Calculated volume per atom and minimum optical phonon frequency for crystals of four elements

Below are 9 crystals of four elements. Their volume per atom and minimum optical phonon frequency come from MACE-MPA-0 calculations carried out in MACE.

| crystal | volume per atom (Å³) | min. optical phonon at Γ (cm⁻¹) |
|---|---|---|
| MgSc2HfO6 (R3) | 11.9 | 164 |
| YTaSi2O8 (I-4m2) | 11.4 | 133 |
| HfSiGe2O8 (Pm) | 9.9 | 120 |
| Ni3PdSi3Ge (Pm) | 13.2 | 109 |
| Ga2AgAuO4 (P-6m2) | 12.6 | 50 |
| Mg2Pb2Te3Se (Pmmm) | 30.1 | -131 |
| SrZnRuO4 (I4mm) | 13.2 | -201 |
| SiGe2PbS5 (Cm) | 22.9 | -324 |
| Pb2BiPO6 (P4/mmm) | 14.5 | -575 |

The minimum optical phonon frequency and the volume per atom tend to move in opposite directions: a higher minimum optical phonon frequency usually means a smaller volume per atom. For MgSc2HfO6 and HfSiGe2O8, the minimum optical phonon frequency is 164 cm⁻¹ and 120 cm⁻¹, and the volume per atom is 11.9 Å³ and 9.9 Å³. Here the crystal with the higher minimum optical phonon frequency has the larger volume per atom, against the tendency. Mg2Pb2Te3Se and Pb2BiPO6 form a further exception: Mg2Pb2Te3Se has the higher minimum optical phonon frequency (-131 cm⁻¹ against -575 cm⁻¹), yet its volume per atom of 30.1 Å³ is larger than the 14.5 Å³ of Pb2BiPO6. Negative numbers in the phonon table are not real frequencies but imaginary ones. Their presence shows that the crystal is unstable in this form.